Collected here are the band gaps of 10 crystals that contain aluminium, as obtained from HSE06+D3(BJ) calculations in the unnamed plane-wave code. Relaxed structures were taken from a prior step with PBEsol. No calculation is needed for the mean atomic mass, which is given by the formula.

| crystal | mean atomic mass (u) | band gap (eV) |
|---|---|---|
| Zn3AlInO6 (R3m) | 39.45 | 3.1 |
| AlN (P6_3/mmc) | 20.49 | 4.7 |
| Al5SbAs2P2 (Imm2) | 46.85 | 1.6 |
| AlN (rock salt) | 20.49 | 6.0 |
| Al2O3 (C2/m) | 20.39 | 6.5 |
| Al2O3 (R-3) | 20.39 | 7.8 |
| RbKAl2H8 (Cmmm) | 15.55 | 3.4 |
| Sc3AlN4 (R-3m) | 27.23 | 1.2 |
| AlN (NiAs type) | 20.49 | 6.2 |
| AlN (zinc blende) | 20.49 | 4.6 |

At one end of the range lies Al2O3 (R-3), with a band gap of 7.8 eV. At the other lies Sc3AlN4, with 1.2 eV. In most cases, a crystal with a higher mean atomic mass has a smaller band gap. AlN (NiAs type) and RbKAl2H8 run against this tendency: the mean atomic mass of AlN (NiAs type) is higher (20.49 u against 15.55 u), yet its band gap is larger (6.2 eV against 3.4 eV).